Mean nearest-neighbour distance, work function and surface energy of films with (0001) faces

We calculated the mean nearest-neighbour distance, work function and surface energy of 7 films with (0001) faces. The method was LDA. The program was VASP. The results are collected in the table below.

```
crystal,crystal structure,film,mean nearest-neighbour distance (Å),work function (eV),surface energy (J/m²)
Ni(0001),hcp,11.9 Å,2.411,5.509,2.41
TaSi(0001),P6_3/mmc,4.9 Å,2.499,5.026,1.68
GaP(0001),R-3m,18.9 Å,2.292,4.846,1.71
Te(0001),P3_221,21.8 Å,2.880,4.742,0.54
Ti(0001),hcp,15.8 Å,2.732,4.660,2.23
MoSi2(0001),P6_222,8.8 Å,2.475,4.472,2.37
Mg3Sn(0001),P6_3/mmc,12.8 Å,3.060,3.762,0.59
```

The surface energy is highest for Ni(0001). Its value is 2.41 J/m². The surface energy is lowest for Te(0001). Its value is 0.54 J/m². There is a tendency in the table. Crystals with a higher surface energy generally show a smaller mean nearest-neighbour distance. It holds for most crystals, but not necessarily for all. Not every crystal follows this trend. Compare MoSi2(0001) with GaP(0001). MoSi2(0001) has the higher surface energy of the two, 2.37 J/m² against 1.71 J/m². Yet its mean nearest-neighbour distance is larger, 2.475 Å against 2.292 Å.